## Maximum gap near the Fermi level, change in volume per atom and substitution energy, computed for rhenium-doped crystals

Listed are 6 rhenium-doped crystals. For each, maximum gap near the Fermi level, change in volume per atom and substitution energy were calculated with PBE+D3(BJ), using GPAW.

| crystal | crystal structure | defect | max. gap near the Fermi level (eV) | change in volume (%) | substitution energy (eV) |
|---|---|---|---|---|---|
| MoSeS | P-3m1 | Re-doped, −3% biaxial strain in the (0001) plane, cell of 24 atoms | 0.472 | -0.383 | 1.476 |
| Mo2SeS3 | P-6m2 | Re-doped, cell of 36 atoms | 0.231 | -0.701 | 1.635 |
| WMoTeS3 | P3m1 | Re-doped, cell of 24 atoms | 0.386 | -0.890 | 1.321 |
| WMo3S8 | Pmm2 | Re-doped, cell of 24 atoms | 0.600 | -0.939 | 1.838 |
| WMoSe4 | P-6m2 | Re-doped, cell of 24 atoms | 0.634 | -1.019 | 1.740 |
| Mo4Te3Se2S3 | P3m1 | Re-doped, cell of 36 atoms | 0.205 | -0.615 | 1.225 |

Change in volume per atom: maximum -0.383 % for Re-doped MoSeS, minimum -1.019 % for Re-doped WMoSe4. Crystals with a larger maximum gap near the Fermi level tend to have a smaller change in volume per atom. The tendency does not hold for Re-doped MoSeS compared with Re-doped Mo2SeS3. Although Re-doped MoSeS has the larger maximum gap near the Fermi level (0.472 eV, against 0.231 eV for Re-doped Mo2SeS3), its change in volume per atom of -0.383 % is larger than the -0.701 % of Re-doped Mo2SeS3. For the 3 entries that contain tungsten, the mean change in volume per atom is -0.949 %. It is -0.566 % for all other entries. The defects are neutral. Their energies refer to atoms exchanged with the pure elements.